Here we look at 6 sheets that contain sulfur. The table shows their energy above the bulk, mean nearest-neighbour distance, layer spacing and effective hole mass. We calculated these values with PBE+D3(BJ), using the unnamed plane-wave code.

| crystal | form | energy above the bulk (J/m²) | mean nearest-neighbour distance (Å) | layer spacing (Å) | hole mass (mₑ) |
|---|---|---|---|---|---|
| WMoSe3S | 3 layers | 0.60 | 2.4685 | 6.3323 | 1.0 |
| Mo3Se2S4 | 2 layers | 0.58 | 2.4278 | 6.1369 | 1.0 |
| Sn3Se5S | 4 layers | 0.37 | 2.6806 | 5.9973 | 1.5 |
| Sn4Se5S3 | 2 layers | 0.37 | 2.6503 | 5.9532 | 0.4 |
| SiSeS | 2 layers | 0.39 | 2.3728 | 5.8944 | 0.4 |
| SnS2 | 2 layers | 0.33 | 2.5838 | 5.8524 | 0.5 |

Let us start with the layer spacing. WMoSe3S has the largest layer spacing in the table, at 6.3323 Å. SnS2 has the smallest, at 5.8524 Å. A pattern appears when we sort by layer spacing. As the layer spacing becomes larger, the energy above the bulk mostly becomes higher. Some crystals may break the pattern.

Not every crystal follows this trend. Compare Sn3Se5S with SiSeS. Sn3Se5S has the larger layer spacing of the two, 5.9973 Å against 5.8944 Å. Yet its energy above the bulk is lower, 0.37 J/m² against 0.39 J/m². Some crystals contain tin. There are 3 of them. On average, their layer spacing is 5.9343 Å. For the others, the average is 6.1212 Å.